# Change in volume per atom and distance to the site's neighbours of point defects in crystals that contain nickel

I ran MACE-MPA-0 calculations in MACE 0.3.16 for 14 point defects in crystals that contain nickel. The table gives their change in volume per atom and distance to the site's neighbours.

```
crystal     crystal structure                      defect  change in volume (%)  mean distance to neighbours (Å)
LaNi5                  P6/mmm                       25% K                 0.343                           3.1131
MnAl4Ni3               P4/mmm                    12.5% Ge                 0.426                           2.5008
NiPt3Si4                   Pm                    8.33% Ga                 0.463                           2.6462
Ni3Sn3Bi                   Cm                    6.67% Cu                 0.532                           2.7514
Ta2Ni3                 P4/nmm  Hf-doped, cell of 40 atoms                 0.547                           2.6623
FeNi2                  I4/mmm  Ru-doped, cell of 27 atoms                 0.789                           2.5372
NiPd                     C2/m                    5.56% Ag                 1.465                           2.7256
MnNiCu2As2             P2_1/m                    12.5% Sb                 1.762                           2.6628
TiNiSi4                P4/mmm  Pt-doped, cell of 24 atoms                 1.799                           2.4719
FeNi3              Cu3Au type  Au-doped, cell of 32 atoms                 1.893                           2.5934
ScNi2             cubic Laves                      25% Cu                 2.224                           2.4472
NiAs2                    Pnnm                      25% Al                 6.255                           2.5723
Mn3Ni3AsP2                P-6                      25% Bi                 9.327                           2.6717
MnNiGe               P6_3/mmc                      25% Au                10.317                           2.9263
```

The change in volume per atom of MnNiGe with 25% Au is the largest here, 10.317 %. The change in volume per atom of LaNi5 with 25% K is the smallest, 0.343 %. In this set, the change in volume per atom doesn't follow the distance to the site's neighbours in any clear direction. Split the table by whether the crystals contain arsenic. The 3 that do average 5.781 % in change in volume per atom, the others 1.891 %. Hf-doped Ta2Ni3 and Mn3Ni3AsP2 with 25% Bi have nearly the same distance to the site's neighbours, 2.6623 Å and 2.6717 Å. Their change in volume per atom differs clearly, 0.547 % against 9.327 %.